I ran PBEsol calculations in VASP 6.6.1 for 12 crystals of four elements, and the table collects their minimum direct gap, volume per atom, effective electron mass and density.

```
crystal,minimum direct gap (eV),volume per atom (Å³),electron mass (mₑ),density (g/cm³)
BaZnTeSe (R3m),0.957,29.1,0.118,5.836
CsCSN (Pnma),4.199,25.6,0.882,3.096
Zn2HgSe2S (I-4m2),0.371,23.3,0.048,6.197
Al4GaAs2P3 (R3m),1.616,21.4,0.332,3.267
Mg2Zn3CdS6 (P3m1),1.742,21.2,0.195,3.582
Pb2SeSO6 (Pm),2.923,15.0,0.563,6.870
LaSc2BiO6 (P-3m1),2.128,14.6,0.513,6.053
ZrSnPb2O6 (R3m),2.950,14.1,0.348,8.472
GaInBi2O6 (R3),1.626,13.7,0.447,8.448
MgGa2GeN4 (Pmm2),0.986,11.6,0.179,5.217
LuScGaN3 (I4mm),0.524,11.4,0.235,8.043
HfTi2SiO8 (Pmmm),1.304,10.3,0.888,5.758
```

Minimum direct gap ranges from 0.371 eV for Zn2HgSe2S up to 4.199 eV for CsCSN. Where the effective electron mass is larger, the minimum direct gap is usually larger too. One case against the trend: for HfTi2SiO8 the effective electron mass is 0.888 mₑ and the minimum direct gap is 1.304 eV, for ZrSnPb2O6 the effective electron mass is 0.348 mₑ and the minimum direct gap is 2.950 eV. The larger effective electron mass here comes with the smaller minimum direct gap. With almost equal effective electron masses, 0.882 mₑ for CsCSN and 0.888 mₑ for HfTi2SiO8, the two still differ clearly in minimum direct gap: 4.199 eV against 1.304 eV. For the crystals that contain zinc, 3 in all, the minimum direct gap averages 1.023 eV. For the remaining ones it averages 2.028 eV.